## Young's modulus, volume per atom, transverse speed of sound and bulk modulus of crystals of four elements from calculation

For 14 crystals of four elements, we calculated the Young's modulus, volume per atom, transverse speed of sound and bulk modulus with PBEsol, using VASP. The results are given below.

```
crystal,Young's modulus (GPa),volume per atom (Å³),transverse speed of sound (km/s),bulk modulus (GPa)
NaBiTeSe (R3m),47.36,29.2,1.73,33
GaInAg2Te4 (I-4),43.40,31.4,1.64,47
Ag2HgSiTe4 (I-42m),40.03,30.6,1.51,48
GaIn2Sb2As (P3m1),60.11,30.5,2.03,49
MgZnCd2Se4 (R3m),46.48,26.2,1.86,53
MgZnHg2Se4 (Pmm2),45.20,26.5,1.62,53
Cd3HgSe3S (R3m),41.65,27.5,1.58,54
MgZn2Se2S (I-4m2),61.70,22.4,2.33,63
ZnAlAsSe (R3m),87.90,22.6,2.75,68
Ca3Ag3AsP2 (P-6),113.52,19.6,2.89,75
ZrTi3Ni4Sn4 (P-43m),188.92,17.3,3.14,136
YScV2O8 (I-4),149.12,11.0,3.48,161
HfZnGa2N4 (I-42m),178.36,12.3,3.01,172
Sr2VGaO6 (Fm-3m),257.40,11.3,4.22,178
```

Where the bulk modulus is higher, the volume per atom is usually smaller. The trend does not hold for Ag2HgSiTe4 and NaBiTeSe. Although the bulk modulus of Ag2HgSiTe4 is higher (48 GPa compared with 33 GPa), its volume per atom is larger, at 30.6 Å³ against 29.2 Å³.

Calculations of this kind do not show whether all of these crystals can be made, and some exist only on paper.